### Calculated minimum direct gaps of crystals that contain strontium

The table lists the minimum direct gaps of 13 crystals that contain strontium, calculated with LDA in FLEUR. Structural relaxation preceded these calculations and was performed with PBEsol. The mean atomic mass is not a result of the calculations. It follows from the chemical formula.

| crystal | structure | mean atomic mass (u) | minimum direct gap (eV) |
|---|---|---|---|
| SrGaSnH | P3m1 | 69.27 | 0.5 |
| SrZn2N2 | P-3m1 | 49.28 | 0.6 |
| Sr2ZnN2 | I4/mmm | 53.73 | 0.8 |
| SrZn2P2 | P-3m1 | 56.07 | 0.8 |
| Sr2TiPbO6 | P4/mmm | 52.63 | 1.1 |
| Sr2FeH6 | Fm-3m | 26.35 | 1.2 |
| SrCuBiS3 | Cmcm | 76.05 | 1.6 |
| Sr2HfTiO6 | P4/mmm | 49.76 | 2.0 |
| SrSnO3 | cubic perovskite | 50.87 | 2.1 |
| SrCaO2 | P4/mmm | 39.92 | 3.2 |
| Sr2SnO4 | I4/mmm | 51.14 | 3.2 |
| Sr2ZrHfO6 | I4/m | 54.09 | 3.8 |
| Sr2TaGaO6 | Fm-3m | 52.19 | 3.9 |

The minimum direct gap does not vary in any consistent way with the mean atomic mass among these crystals. Among the crystals, the 7 that contain oxygen average 2.8 eV in minimum direct gap, against 0.9 eV for the remainder.